This entry covers 7 films with (100) faces. Their mean nearest-neighbour distance and surface energy come from SevenNet-0 calculations run in SevenNet.

```json
[
  {"crystal": "TaRuO4(100)", "crystal structure": "Cmmm", "film": "6.4 Å", "mean nearest-neighbour distance (Å)": 1.8886, "surface energy (J/m²)": 1.175},
  {"crystal": "MgF2(100)", "crystal structure": "rutile", "film": "9.4 Å", "mean nearest-neighbour distance (Å)": 1.9691, "surface energy (J/m²)": 0.673},
  {"crystal": "TaNb3N4(100)", "crystal structure": "Imm2", "film": "4.4 Å", "mean nearest-neighbour distance (Å)": 2.1088, "surface energy (J/m²)": 1.630},
  {"crystal": "KLaHf2O6(100)", "crystal structure": "I-42m", "film": "11.4 Å", "mean nearest-neighbour distance (Å)": 2.1344, "surface energy (J/m²)": 1.017},
  {"crystal": "ZrTiSi2(100)", "crystal structure": "Pmn2_1", "film": "5.6 Å", "mean nearest-neighbour distance (Å)": 2.5436, "surface energy (J/m²)": 1.763},
  {"crystal": "OsSb2(100)", "crystal structure": "Pnnm", "film": "14.9 Å", "mean nearest-neighbour distance (Å)": 2.6226, "surface energy (J/m²)": 1.603},
  {"crystal": "Sr2MgSb2(100)", "crystal structure": "Cmc2_1", "film": "7.1 Å", "mean nearest-neighbour distance (Å)": 3.0083, "surface energy (J/m²)": 0.562}
]
```

The mean nearest-neighbour distance does not follow the surface energy in any clear way here. The largest mean nearest-neighbour distance belongs to Sr2MgSb2(100), and the smallest to TaRuO4(100).